# Table: outward shift of the neighbours, maximum shift of a host atom and defect formation energy for silicon vacancies

All values below come from SevenNet-0 calculations in SevenNet and give the outward shift of the neighbours, maximum shift of a host atom and defect formation energy of 14 silicon vacancies.

```json
[
  {"crystal": "Si7Sn", "crystal structure": "P3m1", "defect": "Si vacancy (site 6 of 7), cell of 31 atoms", "mean outward shift of neighbours (Å)": -0.586, "max. shift of a host atom (Å)": 2.19, "defect formation energy (eV)": 0.350},
  {"crystal": "W4Si5Ge3", "crystal structure": "Pm", "defect": "Si vacancy (site 5 of 5), cell of 23 atoms", "mean outward shift of neighbours (Å)": -0.011, "max. shift of a host atom (Å)": 0.34, "defect formation energy (eV)": 0.782},
  {"crystal": "Nb3WSi8", "crystal structure": "Immm", "defect": "Si vacancy (site 3 of 3), cell of 35 atoms", "mean outward shift of neighbours (Å)": -0.025, "max. shift of a host atom (Å)": 0.14, "defect formation energy (eV)": 1.131},
  {"crystal": "Si5Sn", "crystal structure": "P-1", "defect": "Si vacancy (site 3 of 5), cell of 23 atoms", "mean outward shift of neighbours (Å)": -0.430, "max. shift of a host atom (Å)": 1.99, "defect formation energy (eV)": 1.215},
  {"crystal": "Si9Ge", "crystal structure": "R3m", "defect": "Si vacancy (site 1 of 9), cell of 29 atoms", "mean outward shift of neighbours (Å)": -0.591, "max. shift of a host atom (Å)": 2.17, "defect formation energy (eV)": 1.357},
  {"crystal": "HfSi", "crystal structure": "Pnma", "defect": "Si vacancy, cell of 31 atoms", "mean outward shift of neighbours (Å)": -0.035, "max. shift of a host atom (Å)": 0.10, "defect formation energy (eV)": 2.075},
  {"crystal": "Si", "crystal structure": "diamond", "defect": "Si vacancy, cell of 31 atoms", "mean outward shift of neighbours (Å)": -0.162, "max. shift of a host atom (Å)": 0.16, "defect formation energy (eV)": 2.167},
  {"crystal": "Si9Sn", "crystal structure": "R3m", "defect": "Si vacancy (site 5 of 9), cell of 29 atoms", "mean outward shift of neighbours (Å)": -0.158, "max. shift of a host atom (Å)": 0.28, "defect formation energy (eV)": 2.296},
  {"crystal": "FeSi", "crystal structure": "P2_13", "defect": "Si vacancy, cell of 31 atoms", "mean outward shift of neighbours (Å)": -0.030, "max. shift of a host atom (Å)": 0.13, "defect formation energy (eV)": 2.526},
  {"crystal": "SiC", "crystal structure": "P6_3mc", "defect": "Si vacancy (site 2 of 2), cell of 31 atoms", "mean outward shift of neighbours (Å)": 0.141, "max. shift of a host atom (Å)": 0.18, "defect formation energy (eV)": 8.018},
  {"crystal": "HfSi4GeN8", "crystal structure": "I-4", "defect": "Si vacancy, cell of 27 atoms", "mean outward shift of neighbours (Å)": 0.187, "max. shift of a host atom (Å)": 0.64, "defect formation energy (eV)": 9.706},
  {"crystal": "Si2GeSn3N8", "crystal structure": "Pm", "defect": "Si vacancy (site 2 of 2), cell of 27 atoms", "mean outward shift of neighbours (Å)": 0.207, "max. shift of a host atom (Å)": 0.48, "defect formation energy (eV)": 10.162},
  {"crystal": "Si2GeN4", "crystal structure": "Cc", "defect": "Si vacancy (site 1 of 2), cell of 27 atoms", "mean outward shift of neighbours (Å)": 0.103, "max. shift of a host atom (Å)": 0.24, "defect formation energy (eV)": 10.355},
  {"crystal": "Si3GeO8", "crystal structure": "P2/m", "defect": "Si vacancy (site 1 of 2), cell of 47 atoms", "mean outward shift of neighbours (Å)": 0.111, "max. shift of a host atom (Å)": 0.18, "defect formation energy (eV)": 14.900}
]
```

The defect formation energy ranges from 0.350 eV for the Si vacancy in Si7Sn to 14.900 eV for the Si vacancy in Si3GeO8. Across the table, defect formation energies and outward shifts of the neighbours mostly rise together. Not every pair follows the rule. The defect formation energy of the Si vacancy in Si is higher than that of the Si vacancy in W4Si5Ge3, 2.167 eV against 0.782 eV, yet its outward shift of the neighbours, -0.162 Å, is smaller than that of the Si vacancy in W4Si5Ge3, -0.011 Å. Of the crystals listed, 3 contain nitrogen. Their mean defect formation energy is 10.074 eV, that of the others 3.347 eV.